### Table of lattice parameter b and formation energy for crystals of space group P2_1/m that contain nitrogen

For 13 crystals of space group P2_1/m that contain nitrogen, the lattice parameter b and formation energy were calculated with PET-MAD-S 1.6, using UPET, and the results are collected in the table.

```json
[
  {"crystal": "Sc3AlN4", "b (Å)": 3.095, "formation energy (eV/atom)": -1.98},
  {"crystal": "Zr2HfN3", "b (Å)": 3.236, "formation energy (eV/atom)": -1.96},
  {"crystal": "ZrHfTiN3", "b (Å)": 3.161, "formation energy (eV/atom)": -1.94},
  {"crystal": "Zr2TiN3", "b (Å)": 3.176, "formation energy (eV/atom)": -1.94},
  {"crystal": "Hf2GeN4", "b (Å)": 3.360, "formation energy (eV/atom)": -1.18},
  {"crystal": "HfSiGeN4", "b (Å)": 3.114, "formation energy (eV/atom)": -1.00},
  {"crystal": "Ba2ZnAsN", "b (Å)": 4.181, "formation energy (eV/atom)": -0.97},
  {"crystal": "Si2GeN4", "b (Å)": 2.958, "formation energy (eV/atom)": -0.93},
  {"crystal": "HfGe2N4", "b (Å)": 3.190, "formation energy (eV/atom)": -0.66},
  {"crystal": "Ge2SiN4", "b (Å)": 3.014, "formation energy (eV/atom)": -0.56},
  {"crystal": "SiGeSnN4", "b (Å)": 3.117, "formation energy (eV/atom)": -0.37},
  {"crystal": "Ge2SnN4", "b (Å)": 3.188, "formation energy (eV/atom)": -0.02},
  {"crystal": "GeSn2N4", "b (Å)": 3.311, "formation energy (eV/atom)": 0.11}
]
```

For this set of crystals, knowing the formation energy says little about the lattice parameter b.